For 7 crystals of space group Cc, we calculated the density, band gap, formation energy and maximum atomic spin moment with PBEsol, using the unnamed plane-wave code, and collect the results in the following table.

```json
[
  {"crystal": "VCoAsO6", "density (g/cm³)": 4.047, "band gap (eV)": 0.2, "formation energy (eV/atom)": -1.53, "max. spin moment of an atom (μB)": 2.39},
  {"crystal": "VNiAsO6", "density (g/cm³)": 4.136, "band gap (eV)": 0.9, "formation energy (eV/atom)": -1.53, "max. spin moment of an atom (μB)": 1.50},
  {"crystal": "VNiSbO6", "density (g/cm³)": 4.447, "band gap (eV)": 0.2, "formation energy (eV/atom)": -1.48, "max. spin moment of an atom (μB)": 1.44},
  {"crystal": "VCuAsO6", "density (g/cm³)": 4.092, "band gap (eV)": 0.0, "formation energy (eV/atom)": -1.46, "max. spin moment of an atom (μB)": 0.62},
  {"crystal": "MnFeP2", "density (g/cm³)": 6.414, "band gap (eV)": 0.0, "formation energy (eV/atom)": -0.74, "max. spin moment of an atom (μB)": 1.13},
  {"crystal": "FeNi2C", "density (g/cm³)": 8.017, "band gap (eV)": 0.0, "formation energy (eV/atom)": 0.04, "max. spin moment of an atom (μB)": 1.76},
  {"crystal": "Fe2NiC", "density (g/cm³)": 7.948, "band gap (eV)": 0.0, "formation energy (eV/atom)": 0.04, "max. spin moment of an atom (μB)": 1.55}
]
```

Looking down the table, one sees that the formation energy mostly runs opposite to the band gap: crystals with a larger band gap usually have a lower formation energy. If the table is split into the 3 crystals that contain iron and the others, the mean formation energy is -0.22 eV/atom for the first group and -1.50 eV/atom for the second.